Listed here are 20 zinc-doped crystals that contain nitrogen together with their change in volume per atom and distance to the site's neighbours, each obtained from a PBE calculation in VASP.

<table>
<tr><th>crystal</th><th>crystal structure</th><th>defect</th><th>change in volume (%)</th><th>mean distance to neighbours (Å)</th></tr>
<tr><td>Ga3InN4</td><td>P-43m</td><td>Zn-doped, cell of 32 atoms</td><td>−1.798</td><td>2.035</td></tr>
<tr><td>Al3GaInN5</td><td>R3m</td><td>Zn-doped, cell of 40 atoms</td><td>−1.693</td><td>2.018</td></tr>
<tr><td>Al3GaIn2N6</td><td>P31m</td><td>Zn-doped, cell of 36 atoms</td><td>−1.615</td><td>2.045</td></tr>
<tr><td>Y2GaInN4</td><td>P-42m</td><td>Zn-doped, cell of 32 atoms</td><td>−1.594</td><td>2.149</td></tr>
<tr><td>Al3InN4</td><td>P-43m</td><td>Zn-doped, cell of 32 atoms</td><td>−1.572</td><td>2.036</td></tr>
<tr><td>Sc3InN4</td><td>Pmmm</td><td>Zn-doped, cell of 32 atoms</td><td>−1.204</td><td>2.300</td></tr>
<tr><td>Sc3In2N5</td><td>C2/m</td><td>Zn-doped, cell of 30 atoms</td><td>−1.139</td><td>2.328</td></tr>
<tr><td>Sc2InN3</td><td>P-3m1</td><td>Zn-doped, cell of 36 atoms</td><td>−1.000</td><td>2.315</td></tr>
<tr><td>YSc2InN4</td><td>I-4m2</td><td>Zn-doped, cell of 32 atoms</td><td>−0.926</td><td>2.368</td></tr>
<tr><td>Sc4InN5</td><td>I4/mmm</td><td>Zn-doped, cell of 50 atoms</td><td>−0.819</td><td>2.295</td></tr>
<tr><td>AlGa2PN2</td><td>Cm</td><td>Zn-doped, cell of 24 atoms</td><td>−0.696</td><td>2.181</td></tr>
<tr><td>ScGaN2</td><td>R-3m</td><td>Zn-doped, +1% biaxial strain in the (0001) plane, cell of 28 atoms</td><td>−0.084</td><td>2.252</td></tr>
<tr><td>Al2PN</td><td>P3m1</td><td>Zn-doped, cell of 36 atoms</td><td>0.072</td><td>2.271</td></tr>
<tr><td>GaAlN2</td><td>P3m1</td><td>Zn-doped, cell of 36 atoms</td><td>0.314</td><td>2.025</td></tr>
<tr><td>ScGaInN3</td><td>P3m1</td><td>Zn-doped, cell of 24 atoms</td><td>0.405</td><td>2.106</td></tr>
<tr><td>AlBN2</td><td>P-4m2</td><td>Zn-doped, cell of 32 atoms</td><td>0.425</td><td>1.950</td></tr>
<tr><td>Sc2GaInN4</td><td>P2/m</td><td>Zn-doped, cell of 32 atoms</td><td>0.465</td><td>2.310</td></tr>
<tr><td>GaAl3N4</td><td>Pmc2_1</td><td>Zn-doped, cell of 32 atoms</td><td>1.052</td><td>2.027</td></tr>
<tr><td>ScAlGa2N4</td><td>P3m1</td><td>Zn-doped, cell of 32 atoms</td><td>1.162</td><td>2.071</td></tr>
<tr><td>Sc2AlInN4</td><td>C2/m</td><td>Zn-doped, cell of 32 atoms</td><td>1.192</td><td>2.290</td></tr>
</table>

Zn-doped YSc2InN4 shows the largest distance to the site's neighbours in the table (2.368 Å), while the smallest belongs to Zn-doped AlBN2 (1.950 Å). For the crystals listed, the distance to the site's neighbours and the change in volume per atom appear to be unrelated in any clear way. For the 10 crystals in the table that contain scandium, the mean distance to the site's neighbours comes to 2.264 Å. The remaining crystals have a mean of 2.074 Å. With distances to the site's neighbours of 2.295 Å and 2.310 Å, Zn-doped Sc4InN5 and Zn-doped Sc2GaInN4 are almost alike in this respect, yet their changes in volume per atom of −0.819 % and 0.465 % are clearly apart.